### Crystals that contain calcium: calculated density, density of states near the Fermi level and band gap

The table lists the density, density of states near the Fermi level and band gap of 15 crystals that contain calcium, as calculated at the LDA level with VASP.

```
crystal,structure,density (g/cm³),DOS within 0.2 eV of the Fermi level (states/eV per atom),band gap (eV)
CaCdGe,P-62m,5.8,0.100,0.000
Ca2CuCl2O2,I4/mmm,3.9,0.120,0.000
CaIn2,P6_3/mmc,6.0,0.151,0.000
CaBe2Ge2,P4/nmm,4.5,0.159,0.000
Ca2TiBiO6,Fm-3m,5.4,0.188,0.000
CaCdPb,P-62m,7.7,0.190,0.000
CaSi2,I4_1/amd,2.7,0.253,0.000
SrCaTa2O6,Imm2,7.9,0.269,0.000
Ca2Au2Pb,P4/mbm,9.7,0.396,0.000
CaCd2,I4/mmm,6.3,0.419,0.000
CaMnO3,cubic perovskite,4.8,0.420,0.000
CaMg2,I4/mmm,1.9,0.562,0.000
CaMoS2Cl,I-4m2,3.4,0.566,0.000
CaPd5,P6/mmm,9.3,0.833,0.000
SrCaRu2O6,Imm2,6.3,0.858,0.000
```

The density and the density of states near the Fermi level appear to be unrelated within this set.